## Calculated formation energy, minimum optical phonon frequency, mean nearest-neighbour distance and maximum zone-centre phonon frequency without LO shift of crystals of space group P-4m2

The table lists the formation energy, minimum optical phonon frequency, mean nearest-neighbour distance and maximum zone-centre phonon frequency without LO shift of 9 crystals of space group P-4m2, calculated with SevenNet-0+D3(BJ) in SevenNet.

| crystal | formation energy (eV/atom) | min. optical phonon at Γ (cm⁻¹) | mean nearest-neighbour distance (Å) | max. phonon at Γ, no LO shift (cm⁻¹) |
|---|---|---|---|---|
| Al2BiAs | −0.1018 | 74.13 | 2.53 | 304.5 |
| Al4BiSb3 | −0.0252 | 45.23 | 2.68 | 311.4 |
| In2BiAs | −0.0012 | 40.35 | 2.74 | 190.7 |
| CuAgCl2 | −0.4618 | 28.52 | 2.38 | 234.6 |
| ScNbO4 | −2.9674 | −79.53 | 2.05 | 650.0 |
| LuNbO4 | −3.0463 | −85.72 | 2.12 | 656.2 |
| YNbO4 | −2.9668 | −106.97 | 2.16 | 651.8 |
| NbAlO4 | −2.5995 | −112.66 | 1.92 | 717.8 |
| Zr3GeO8 | −2.8566 | −171.25 | 2.04 | 674.1 |

Of all entries, In2BiAs has the highest formation energy, −0.0012 eV/atom, and LuNbO4 the lowest, −3.0463 eV/atom. As a tendency, the mean nearest-neighbour distance grows with the formation energy across these crystals. The tendency does not hold for NbAlO4 and LuNbO4. With −2.5995 eV/atom against −3.0463 eV/atom, NbAlO4 leads in formation energy, while its mean nearest-neighbour distance of 1.92 Å is smaller than the 2.12 Å of LuNbO4. The 5 crystals that contain oxygen have a mean formation energy of −2.8873 eV/atom, the others a mean of −0.1475 eV/atom.

Negative values in the phonon table denote imaginary frequencies. An imaginary frequency means the structure is not stable in this form.